For each of 6 crystals of two elements, the table gives bulk modulus, isotopically pure lattice thermal conductivity at 300 K and Poisson's ratio. Values are results of PBEsol calculations carried out with VASP.

| crystal | bulk modulus (GPa) | lattice thermal conductivity at 300 K, single isotopes (W/(m K)) | Poisson's ratio |
|---|---|---|---|
| Rb2S (antifluorite) | 18 | 2.55 | 0.302 |
| BeS (zinc blende) | 97 | 203.07 | 0.222 |
| Si7Sn (I-42m) | 85 | 36.23 | 0.236 |
| Si3Ge (P3m1) | 88 | 67.10 | 0.226 |
| Si2Sn (I-4m2) | 70 | 35.40 | 0.245 |
| BaS3 (P-42_1m) | 41 | 1.88 | 0.239 |

Crystals with a higher bulk modulus tend to have a lower Poisson's ratio, though not in every case. Si2Sn and BaS3 do not follow this tendency. Si2Sn has the higher bulk modulus (70 GPa against 41 GPa), but its Poisson's ratio (0.245) is higher than that of BaS3 (0.239). The highest Poisson's ratio in the table belongs to Rb2S (0.302), the lowest to BeS (0.222).